## Point defects in crystals that contain palladium: density of states near the Fermi level and change in volume per atom

The table holds calculated density of states near the Fermi level and change in volume per atom of 14 point defects in crystals that contain palladium. Method: PBE. Program: VASP.

| crystal | crystal structure | defect | DOS within 0.4 eV of the Fermi level (states/eV per atom) | change in volume (%) |
|---|---|---|---|---|
| PdPt | P4/mmm | 25% Fe, −0.75% biaxial strain in the (001) plane | 1.279 | -1.4 |
| Fe6PdPt | P4/mmm | Ag-doped, cell of 32 atoms | 1.072 | 0.3 |
| PdSe2 | Pa-3 | 12.5% Co | 0.592 | -2.6 |
| Y3Pd4 | R-3 | 12.5% Au | 0.570 | 1.1 |
| Sr2InPd2 | C2/c | 25% Ag | 0.529 | 2.9 |
| SrPd2As2 | I4/mmm | 10% Ag | 0.413 | 0.8 |
| InPd | P4/mmm | 12.5% Hg, +1% biaxial strain in the (001) plane | 0.392 | -0.1 |
| NaPd3O4 | Pm-3n | Pb-doped, cell of 32 atoms | 0.372 | 3.3 |
| NiPd2IrGe2 | P4/nmm | 25% In | 0.370 | 4.5 |
| PdAs2 | Pa-3 | 12.5% S | 0.327 | -0.6 |
| PdPt3Si4 | Pm | 12.5% As | 0.308 | 2.2 |
| PdPtSi2 | Pmn2_1 | Ni-doped, cell of 32 atoms | 0.287 | -1.1 |
| Pd2SiGe | Pmn2_1 | 25% Ga | 0.282 | -0.5 |
| PdPt2IrSi4 | Pm | 6.25% Al | 0.237 | 0.3 |

Here the density of states near the Fermi level says little about the change in volume per atom. No clear trend is seen.